**Computed basal-plane thermal expansion coefficient at 300 K, Poisson's ratio and longitudinal speed of sound of crystals that contain oxygen**

The following table gives calculated basal-plane thermal expansion coefficient at 300 K, Poisson's ratio and longitudinal speed of sound for 8 crystals that contain oxygen. The calculations used PET-OMAD-S as implemented in UPET 0.3.1.

| crystal | basal-plane thermal expansion coefficient at 300 K (×10⁻⁶/K) | Poisson's ratio | longitudinal speed of sound (km/s) |
|---|---|---|---|
| CaMgO2 (R-3m) | 13.7 | 0.23 | 8.291 |
| MgGeO3 (R-3) | 7.4 | 0.27 | 7.817 |
| KNbO2 (P6_3/mmc) | 8.1 | 0.24 | 6.889 |
| BaZrO3 (I4/mcm) | 15.5 | 0.29 | 6.266 |
| GaInO2 (R-3m) | 8.2 | 0.26 | 5.765 |
| La2SO2 (P-3m1) | 7.1 | 0.31 | 5.080 |
| ZnCdO2 (P3m1) | 3.1 | 0.39 | 4.907 |
| Ag2O (CdI2 type) | -8.8 | 0.38 | 4.202 |

Of all entries, the largest basal-plane thermal expansion coefficient at 300 K belongs to BaZrO3 (15.5 ×10⁻⁶/K) and the smallest basal-plane thermal expansion coefficient at 300 K to Ag2O (-8.8 ×10⁻⁶/K). Where the basal-plane thermal expansion coefficient at 300 K is larger, the Poisson's ratio is usually lower. Take BaZrO3 and KNbO2. The basal-plane thermal expansion coefficient at 300 K of BaZrO3 is larger, 15.5 ×10⁻⁶/K against 8.1 ×10⁻⁶/K, but its Poisson's ratio, 0.29, is higher than that of KNbO2, 0.24.